# Computed Fermi velocity and density of states near the Fermi level for a set of crystals that contain palladium

Calculations with r2SCAN in VASP gave the Fermi velocity and density of states near the Fermi level of 18 crystals that contain palladium, which the table reports. Before these calculations, all structures had been relaxed with PBE. The mean atomic mass requires no calculation. It is fixed by the formula.

| crystal | structure | mean atomic mass (u) | mean Fermi velocity (×10⁵ m/s) | DOS within 0.2 eV of the Fermi level (states/eV per atom) |
|---|---|---|---|---|
| AuPdSn2 | P-3m1 | 135 | 10.0 | 0.34 |
| PdPtSn2 | P-3m1 | 135 | 9.1 | 0.41 |
| NiPdSi | half-Heusler | 64 | 7.0 | 0.58 |
| Mn2CoPd | P4/mmm | 69 | 5.5 | 0.34 |
| NbPd3 | I4/mmm | 103 | 4.7 | 0.47 |
| MnCoNiPd | Pmmm | 70 | 4.6 | 0.53 |
| CoPdSi2 | P4/mmm | 55 | 4.4 | 0.63 |
| CoPdPt | P3m1 | 120 | 4.1 | 0.92 |
| Co2Pd | CdI2 type | 75 | 3.8 | 0.83 |
| CoPdGe | P3m1 | 79 | 3.8 | 0.64 |
| CoPd | R-3m | 83 | 3.6 | 1.10 |
| Fe2Pd | Fmmm | 73 | 3.5 | 0.83 |
| PdPt | R-3m | 151 | 3.5 | 1.81 |
| FeCoPd2 | I-4m2 | 82 | 3.1 | 0.78 |
| Ni2Pd | CdI2 type | 75 | 3.1 | 1.22 |
| YPdGe | half-Heusler | 89 | 3.0 | 1.01 |
| Pd2Rh | CdI2 type | 105 | 2.9 | 1.88 |
| CuPd3 | Pmmm | 96 | 2.4 | 1.33 |

Across the table, the density of states near the Fermi level mostly decreases as the Fermi velocity increases. Compared with FeCoPd2, CoPd has a higher Fermi velocity (3.6 ×10⁵ m/s against 3.1 ×10⁵ m/s) but a density of states near the Fermi level that is higher (1.10 states/eV per atom against 0.78 states/eV per atom). This pair runs against the tendency. In the table, the Fermi velocity of AuPdSn2 (10.0 ×10⁵ m/s) is the highest, and that of CuPd3 (2.4 ×10⁵ m/s) the lowest.